# The shear modulus and transverse speed of sound of crystals of three elements

My calculations with PBEsol in VASP 6.6.1 gave the shear modulus and transverse speed of sound of the 12 crystals of three elements shown in the table.

| crystal | structure | shear modulus (GPa) | transverse speed of sound (km/s) |
|---|---|---|---|
| Cr2WSi6 | C222 | 160.59 | 4.83 |
| Ta3NbB4 | Pm-3m | 172.31 | 3.81 |
| NaRhO2 | R-3m | 70.53 | 3.40 |
| Al2NiCu | R3m | 54.35 | 3.12 |
| La3ScP4 | Pm-3m | 47.03 | 3.10 |
| LuYO3 | C2/m | 50.08 | 2.50 |
| Cu2PtRh | I4/mmm | 65.57 | 2.19 |
| In2SbAs | R3m | 22.40 | 1.99 |
| InAgSe2 | R-3m | 19.47 | 1.63 |
| K2PtH4 | I4/mmm | 8.67 | 1.53 |
| Hg3Se2S | I-4m2 | 14.58 | 1.36 |
| Rb2PdBr4 | P4/mmm | 6.53 | 1.29 |

At the top of the range for shear modulus is Ta3NbB4 with 172.31 GPa, and at the bottom is Rb2PdBr4 with 6.53 GPa. When I compared the transverse speed of sound with the shear modulus, a higher transverse speed of sound was most of the time linked to a higher shear modulus. I noticed at least one case that does not fit. With 3.10 km/s, the transverse speed of sound of La3ScP4 is higher than the 2.19 km/s of Cu2PtRh, but the shear modulus of La3ScP4 is lower, at 47.03 GPa against 65.57 GPa.